### Crystals of three elements: minimum direct gaps

The values in the table are not measured but calculated: minimum direct gaps for 10 crystals of three elements, obtained with PBE in GPAW 26.7.0. These calculations start from structures that had already been relaxed with LDA. Unlike the other columns, the mean atomic mass comes straight from the formula and not from the calculations.

| crystal | structure | mean atomic mass (u) | minimum direct gap (eV) |
|---|---|---|---|
| BaMg2Bi2 | P-3m1 | 121 | 0.757 |
| Sn4SeS7 | R3m | 65 | 0.913 |
| Ga2AsP | P3m1 | 61 | 1.145 |
| ZrWO5 | I4mm | 51 | 1.434 |
| HfWO5 | I4mm | 63 | 1.555 |
| KNa5S6 | Amm2 | 29 | 1.758 |
| LaTaO4 | P-4m2 | 64 | 2.481 |
| SiGe5N8 | I-4 | 36 | 2.582 |
| ScAgO2 | R-3m | 46 | 2.614 |
| MgBe2P2 | P-3m1 | 21 | 3.144 |

Crystals with a higher mean atomic mass mostly have a smaller minimum direct gap. Check LaTaO4 and ZrWO5 for yourself. LaTaO4 has the higher mean atomic mass (64 u, against 51 u for ZrWO5), yet its minimum direct gap (2.481 eV) is larger than that of ZrWO5 (1.434 eV). We see the same departure from the trend for ScAgO2 and KNa5S6. Although ScAgO2 has a higher mean atomic mass than KNa5S6 (46 u versus 29 u), its minimum direct gap (2.614 eV) is larger than that of KNa5S6 (1.758 eV). With mean atomic masses of 65 u and 64 u, Sn4SeS7 and LaTaO4 are close in mean atomic mass, but their minimum direct gaps (0.913 eV and 2.481 eV) are not.